Calculated change in volume per atom, distance to the site's neighbours and maximum gap near the Fermi level of gallium-doped crystals

The table below gives the change in volume per atom, distance to the site's neighbours and maximum gap near the Fermi level of 10 gallium-doped crystals, all calculated with PBE in VASP.

| crystal | crystal structure | defect | change in volume (%) | mean distance to neighbours (Å) | max. gap near the Fermi level (eV) |
|---|---|---|---|---|---|
| HfSiO4 | F-43m | Ga-doped, cell of 24 atoms | 4.3 | 1.8281 | 4.59 |
| Mg2SiGeN4 | Pc | Ga-doped, cell of 32 atoms | 2.1 | 1.9490 | 3.01 |
| SiGe3O8 | Pmmm | Ga-doped, cell of 36 atoms | 0.8 | 1.9444 | 2.00 |
| Mg2TiGeO6 | R3 | Ga-doped, cell of 40 atoms | 0.7 | 2.0299 | 3.19 |
| Si7Ge3 | R3m | Ga-doped, cell of 30 atoms | 0.5 | 2.4332 | 0.30 |
| Si | P6_3/mmc | Ga-doped, cell of 36 atoms | 0.4 | 2.4040 | 0.37 |
| YSc2InN4 | I4/mmm | Ga-doped, cell of 32 atoms | 0.0 | 2.3400 | 0.86 |
| ZnCdSe2 | R3m | Ga-doped, cell of 28 atoms | −0.1 | 2.5010 | 0.58 |
| Mg2Zn3CdO6 | P3m1 | Ga-doped, cell of 48 atoms | −0.2 | 2.1350 | 1.13 |
| Pb5Te4Se | Fmmm | Ga-doped, cell of 30 atoms | −1.0 | 3.1887 | 0.60 |

Crystals with a larger change in volume per atom tend to have a smaller distance to the site's neighbours, although the relation is not strict. One exception is Ga-doped Si7Ge3: its change in volume per atom of 0.5 % is larger than the −0.2 % of Ga-doped Mg2Zn3CdO6, but its distance to the site's neighbours, 2.4332 Å, is larger than that of Ga-doped Mg2Zn3CdO6, 2.1350 Å. Splitting the table gives a mean change in volume per atom of 1.6 % for the 5 crystals that contain silicon and of −0.1 % for all others.